# Crystals of space group I-4m2 that contain selenium: lattice parameter a and band gap

The following table covers 6 crystals of space group I-4m2 that contain selenium. The lattice parameter a and band gap given there were calculated in the unnamed plane-wave code with PBE.

| crystal | a (Å) | band gap (eV) |
|---|---|---|
| InGeBiSe4 | 5.7875 | 0.000 |
| GaInGeSe4 | 5.6178 | 0.000 |
| RbHg2AsSe | 4.8081 | 0.000 |
| RbCd2AsSe | 4.7720 | 0.000 |
| RbZn2AsSe | 4.5826 | 0.000 |
| Mg5TeSe4 | 4.3199 | 1.861 |

The largest lattice parameter a belongs to InGeBiSe4 (5.7875 Å), and the smallest lattice parameter a to Mg5TeSe4 (4.3199 Å). The band gap and the lattice parameter a tend to move in opposite directions: crystals with a larger band gap mostly show a smaller lattice parameter a. The 3 crystals that contain rubidium have a mean lattice parameter a of 4.7209 Å, the others one of 5.2417 Å. In the series RbZn2AsSe 4.5826 Å, RbCd2AsSe 4.7720 Å, RbHg2AsSe 4.8081 Å, where only one element changes down a group of the periodic table, the lattice parameter a rises at each step.